Below are the density, volume per atom and band gap of 13 crystals that contain tin. Each value was computed with r2SCAN in the unnamed code.

| crystal | structure | density (g/cm³) | volume per atom (Å³) | band gap (eV) |
|---|---|---|---|---|
| Li6Si2SnF18 | P3 | 3.365 | 10.21 | 7.077 |
| Zr3SnO8 | I-42m | 6.317 | 11.40 | 4.455 |
| Hf3SnO8 | I-42m | 9.651 | 11.22 | 4.449 |
| Si3GeSn2N8 | Cc | 4.743 | 12.66 | 2.474 |
| TiSn3O8 | Immm | 6.302 | 11.68 | 2.471 |
| SnO2 | P3_221 | 4.987 | 16.73 | 2.404 |
| Si3Sn3N8 | Cc | 4.909 | 13.35 | 1.890 |
| Ti2SnPbO6 | I4mm | 6.437 | 13.35 | 1.406 |
| Sn6Te3SeS2 | Pmmm | 5.880 | 29.14 | 0.000 |
| SnPb | I-4m2 | 9.003 | 30.06 | 0.000 |
| SnPb3 | I-42d | 9.839 | 31.24 | 0.000 |
| NiPd5Sn8 | P1 | 9.073 | 20.14 | 0.000 |
| GeSn | P-6m2 | 5.466 | 29.06 | 0.000 |

- As a rule, a larger volume per atom goes with a smaller band gap, though not in every case.
- SnO2 and Ti2SnPbO6 run against this tendency. Although the volume per atom of SnO2 is larger, 16.73 Å³ as against 13.35 Å³, its band gap (2.404 eV) is larger than that of Ti2SnPbO6 (1.406 eV).
- The mean band gap is 3.814 eV for the 3 crystals that contain silicon and 1.518 eV for all others.